## Crystals of space group P-3m1 and their minimum optical phonon frequency and lattice parameter a

We consider 17 crystals of space group P-3m1. Their minimum optical phonon frequency and lattice parameter a were calculated with tblite at the GFN1-xTB level and are listed below.

```
crystal   min. optical phonon at Γ (cm⁻¹)  a (Å)
Ge3C                                 42.4  3.759
SiGe2                                54.6  4.048
LiW3S6                               27.1  3.170
Ge2Sn                                35.6  4.242
V3WC4                                90.1  2.862
W2SeS3                               15.3  3.219
Si3Sn                                34.9  4.052
SiGe3                                46.9  4.055
Ag3IBr2                              38.3  4.253
Al3AsP2                             107.8  3.640
SiSn                                 26.7  4.182
LiMo3S6                              28.8  3.290
Ag3Br2Cl                             47.1  4.111
WSeS                                 22.9  3.240
Ti3CN2                              121.3  2.987
Si5Sn                                33.6  4.014
Cu3IBr2                              48.2  3.959
```

No clear connection between the lattice parameter a and the minimum optical phonon frequency can be seen among these crystals. Of the crystals listed, Ti3CN2 has the highest minimum optical phonon frequency, 121.3 cm⁻¹, and W2SeS3 the lowest, 15.3 cm⁻¹. For the 3 crystals that contain carbon, the minimum optical phonon frequency averages 84.6 cm⁻¹, against 40.6 cm⁻¹ for the other crystals.